Results for films with (100) faces: surface energy and mean nearest-neighbour distance

The table lists the surface energy and mean nearest-neighbour distance of 15 films with (100) faces, all calculated with PET-OMAD-S in UPET 0.3.1.

```
crystal          crystal structure    film  surface energy (J/m²)  mean nearest-neighbour distance (Å)
ZrPtSi2(100)                Pmn2_1   8.1 Å                  1.400                                2.520
NbAl3(100)                  I4/mmm   3.8 Å                  2.021                                2.633
Ti2SiGe(100)                  C2/m   6.5 Å                  1.126                                2.605
WSiGe(100)                    I4mm   9.8 Å                  2.444                                2.597
NbGa3(100)                  I4/mmm   3.8 Å                  1.659                                2.607
CoIrSiGe(100)                 P2_1   4.7 Å                  1.421                                2.380
WMoSi4(100)                   Cmmm   9.1 Å                  2.207                                2.532
Al3AsP2(100)                  Imm2   5.9 Å                  0.979                                2.357
TaAs2(100)                    C2/m  12.2 Å                  1.572                                2.596
TiSi2(100)                    Cmcm   3.5 Å                  2.172                                2.460
Ag3Sn(100)                    Pmmn   7.2 Å                  0.769                                2.895
OsB2(100)                     Pmmn   5.7 Å                  2.682                                1.857
CuAsS(100)                    Pnma   5.7 Å                  0.425                                2.213
AlGa2SbAs2(100)             Pmn2_1   4.1 Å                  0.545                                2.446
WGe2(100)                   I4/mmm   8.3 Å                  2.123                                2.638
```

The surface energy spans from 0.425 J/m² for CuAsS(100) to 2.682 J/m² for OsB2(100). The mean nearest-neighbour distance and the surface energy show no clear relation in this table. Averaged over the 4 crystals that contain arsenic, the surface energy is 0.880 J/m². The remaining crystals average 1.820 J/m².